### Results: ionisation energy, electron affinity, surface energy relative to the bulk and H2 and band gap for films with (100) faces that contain germanium

The table below lists the ionisation energy, electron affinity, surface energy relative to the bulk and H2 and band gap of 7 films with (100) faces that contain germanium, which I calculated with PBE in Quantum ESPRESSO.

| crystal | crystal structure | film | ionisation energy (eV) | electron affinity (eV) | surface energy against bulk and H2 (J/m²) | band gap (eV) |
|---|---|---|---|---|---|---|
| Si5Ge(100) | Imm2 | 5.8 Å, H-capped | 4.8 | 3.365 | 0.1 | 1.479 |
| SiGe(100) | Pmna | 7.9 Å, H-capped | 4.6 | 3.460 | 0.2 | 1.171 |
| Si2Ge(100) | C2/m | 11.8 Å, H-capped | 4.6 | 3.583 | 0.2 | 1.008 |
| SiGe2(100) | I-4m2 | 8.0 Å, H-capped | 4.6 | 3.334 | 0.2 | 1.235 |
| Si2Ge3Sn(100) | Pmn2_1 | 8.2 Å, H-capped | 4.6 | 3.436 | 0.3 | 1.194 |
| SiGe5(100) | I-4m2 | 6.1 Å, H-capped | 4.7 | 3.413 | 0.3 | 1.252 |
| Si4Ge(100) | C2/m | 11.3 Å, H-capped | 4.8 | 3.655 | 0.3 | 1.139 |

Sorting by electron affinity roughly reverses the order by band gap, since larger electron affinities tend to come with smaller band gaps. Si5Ge(100) and SiGe2(100) go against this. Si5Ge(100) has the larger electron affinity of the two, 3.365 eV compared with 3.334 eV, but its band gap, 1.479 eV, is larger than the 1.235 eV of SiGe2(100).